We start with 6 crystals of space group C222_1 that contain sulfur. Their band gap and formation energy were calculated with PBEsol in VASP 6.6.1, and the table shows the results. The mean atomic mass was not obtained from the calculations but simply worked out from each formula.

| crystal | mean atomic mass (u) | band gap (eV) | formation energy (eV/atom) |
|---|---|---|---|
| TlFeNiTeS | 95.7 | 0.0 | -0.236 |
| Ga2AgAsSeS | 72.2 | 0.0 | -0.386 |
| Ga2CuPSeS | 57.5 | 0.3 | -0.481 |
| MgZnCdS3 | 49.7 | 2.0 | -0.937 |
| MgZn2S3 | 41.9 | 2.4 | -1.004 |
| NaLiAl2S4 | 26.5 | 3.4 | -1.210 |

If you sort the table by mean atomic mass, you will find that a higher mean atomic mass generally means a smaller band gap.